For 11 crystals that contain rubidium, the elastic constant C12, density, volume per atom and effective electron mass were calculated with r2SCAN in VASP 6.6.1. The results are given below.

```json
[
  {"crystal": "Rb2PtCl6", "structure": "Fm-3m", "C12 (GPa)": 11, "density (g/cm³)": 3.88, "volume per atom (Å³)": 27.49, "electron mass (mₑ)": 0.74},
  {"crystal": "Rb2KScF6", "structure": "Fm-3m", "C12 (GPa)": 14, "density (g/cm³)": 3.33, "volume per atom (Å³)": 18.40, "electron mass (mₑ)": 0.53},
  {"crystal": "Rb2SnCl6", "structure": "Fm-3m", "C12 (GPa)": 11, "density (g/cm³)": 3.19, "volume per atom (Å³)": 29.10, "electron mass (mₑ)": 0.52},
  {"crystal": "Rb2KAlF6", "structure": "Fm-3m", "C12 (GPa)": 21, "density (g/cm³)": 3.60, "volume per atom (Å³)": 16.18, "electron mass (mₑ)": 0.50},
  {"crystal": "Rb2PtI6", "structure": "Fm-3m", "C12 (GPa)": 9, "density (g/cm³)": 5.09, "volume per atom (Å³)": 40.89, "electron mass (mₑ)": 0.36},
  {"crystal": "Rb2NbSbO6", "structure": "Fm-3m", "C12 (GPa)": 81, "density (g/cm³)": 6.12, "volume per atom (Å³)": 13.07, "electron mass (mₑ)": 0.34},
  {"crystal": "Rb2Se", "structure": "antifluorite", "C12 (GPa)": 10, "density (g/cm³)": 3.18, "volume per atom (Å³)": 43.51, "electron mass (mₑ)": 0.33},
  {"crystal": "Rb2PtC2", "structure": "P-3m1", "C12 (GPa)": 20, "density (g/cm³)": 4.92, "volume per atom (Å³)": 26.32, "electron mass (mₑ)": 0.30},
  {"crystal": "Rb2NbBiO6", "structure": "Fm-3m", "C12 (GPa)": 60, "density (g/cm³)": 6.73, "volume per atom (Å³)": 14.04, "electron mass (mₑ)": 0.24},
  {"crystal": "RbCdBr3", "structure": "cubic perovskite", "C12 (GPa)": 17, "density (g/cm³)": 4.35, "volume per atom (Å³)": 33.44, "electron mass (mₑ)": 0.19},
  {"crystal": "RbMgBi", "structure": "P4/nmm", "C12 (GPa)": 7, "density (g/cm³)": 4.91, "volume per atom (Å³)": 35.93, "electron mass (mₑ)": 0.10}
]
```

Crystals with a higher elastic constant C12 tend to have a smaller volume per atom, though not without exception. Compare Rb2Se and RbMgBi: the elastic constant C12 is 10 GPa for Rb2Se and 7 GPa for RbMgBi, so Rb2Se has the higher elastic constant C12. Its volume per atom is nevertheless larger, at 43.51 Å³ against 35.93 Å³. Across the table, Rb2NbSbO6 is at the top end of the elastic constant C12 range with 81 GPa, and RbMgBi is at the bottom end with 7 GPa.